Calculated mean nearest-neighbour distance and density for crystals of space group P2_1/c that contain oxygen

Table of mean nearest-neighbour distance and density for 9 crystals of space group P2_1/c that contain oxygen. The calculations were done in UPET with PET-OMAD-S. For the mean atomic mass, the formula is all we need, so it isn't a result of the calculations.

| crystal | mean nearest-neighbour distance (Å) | mean atomic mass (u) | density (g/cm³) |
|---|---|---|---|
| AlWO4 | 1.9162 | 45.8 | 7.49 |
| TiO2 | 1.9102 | 26.6 | 4.64 |
| ZrHfO4 | 2.0799 | 55.6 | 7.37 |
| GeO2 | 1.7444 | 34.9 | 4.08 |
| ZrO2 | 2.0814 | 41.1 | 5.87 |
| BaPO3 | 1.7751 | 43.3 | 4.09 |
| TiSnPb2O6 | 2.1052 | 67.7 | 8.84 |
| HfO2 | 2.0639 | 70.2 | 10.28 |
| LiBO2 | 1.4987 | 12.4 | 2.22 |

The mean nearest-neighbour distance runs from 1.4987 Å for LiBO2 up to 2.1052 Å for TiSnPb2O6. Roughly speaking, density follows mean nearest-neighbour distance: a larger mean nearest-neighbour distance mostly goes with a higher density. Compare ZrO2 with AlWO4: mean nearest-neighbour distance is 2.0814 Å and 1.9162 Å, density is 5.87 g/cm³ and 7.49 g/cm³. So ZrO2 has the larger mean nearest-neighbour distance but the lower density. The mean nearest-neighbour distance of ZrO2 (2.0814 Å) is almost that of HfO2 (2.0639 Å), while the density is 5.87 g/cm³ for ZrO2 and 10.28 g/cm³ for HfO2.